**Calculated minimum direct gap, ionisation energy and electron affinity for films that contain selenium**

For 9 films that contain selenium, minimum direct gap, ionisation energy and electron affinity were computed at the PBE level with CP2K, as listed below. Geometry relaxation was done separately, with PBEsol.

| crystal | crystal structure | film | minimum direct gap (eV) | ionisation energy (eV) | electron affinity (eV) |
|---|---|---|---|---|---|
| Cd5HgTe3Se3(010) | Cm | 13.4 Å | 0.9 | 5.28 | 4.380 |
| InCuSe2(110) | I-42d | 8.2 Å | 0.7 | 4.99 | 4.293 |
| ScInSe3(11-20) | P6_3/mmc | 4.3 Å | 1.5 | 5.68 | 4.199 |
| PdPtSe4(001) | P2_1/c | 5.9 Å | 1.1 | 5.16 | 4.196 |
| Cd3Hg3TeSe2S3(10-10) | P31m | 6.4 Å | 1.5 | 5.66 | 4.136 |
| Hg2SeS(010) | Cm | 4.3 Å | 1.5 | 5.48 | 3.965 |
| CdPbSeS(11-20) | R3m | 4.2 Å | 1.7 | 5.18 | 3.475 |
| Pb5Se3S2(100) | I4/mmm | 8.5 Å | 1.2 | 4.52 | 3.469 |
| Pb3TeSeS(11-20) | P3m1 | 4.3 Å | 1.6 | 4.79 | 3.254 |

As a rule, the entries with larger electron affinities show smaller minimum direct gaps. The trend breaks for ScInSe3(11-20) and Pb5Se3S2(100). Although the electron affinity of ScInSe3(11-20) is larger, at 4.199 eV against 3.469 eV, its minimum direct gap of 1.5 eV is larger than the 1.2 eV of Pb5Se3S2(100). Averaged over the 5 crystals that contain sulfur, the minimum direct gap is 1.5 eV. The remaining entries average 1.1 eV.